In this round I calculated band gap, density and volume per atom for 13 crystals of space group Cmc2_1 using SIESTA 5.4.2 with LDA, and I list the values here. The mean atomic mass in the table is not a calculated result. It follows directly from the formula of each crystal.

| crystal | band gap (eV) | density (g/cm³) | volume per atom (Å³) | mean atomic mass (u) |
|---|---|---|---|---|
| Ba2PbP2 | 0.19 | 6.0 | 30.3 | 108.8 |
| MgZn2TeSe2 | 1.25 | 4.9 | 24.7 | 73.4 |
| Ti2N2O | 2.11 | 2.9 | 15.9 | 27.9 |
| Si3GeC2 | 1.12 | 3.9 | 13.0 | 30.2 |
| GeSnSe2 | 0.19 | 5.8 | 24.8 | 87.3 |
| MgCd2TeSe2 | 0.72 | 5.2 | 28.3 | 89.1 |
| Sc3BN4 | 0.58 | 3.8 | 11.0 | 25.2 |
| Ba2PbAs2 | 0.17 | 6.5 | 32.2 | 126.3 |
| GaCuO2 | 0.00 | 6.2 | 11.2 | 41.3 |
| Mg2CdSe2S | 2.13 | 3.9 | 25.2 | 58.5 |
| LiGe2N3 | 2.99 | 4.9 | 11.0 | 32.4 |
| Si3Ge2C | 0.90 | 4.0 | 16.5 | 40.3 |
| Sc2GaN3 | 0.88 | 4.6 | 12.2 | 33.6 |

The mean volume per atom differs between the two groups, at 12.5 Å³ for the 4 crystals that contain nitrogen and 22.9 Å³ for all others. As far as I can see, the mean atomic mass tends to follow the volume per atom: where the volume per atom is larger, the mean atomic mass is usually higher too. The trend does not hold for Ti2N2O and GaCuO2. Although the volume per atom of Ti2N2O is larger (15.9 Å³ compared with 11.2 Å³), its mean atomic mass of 27.9 u is lower than the 41.3 u of GaCuO2.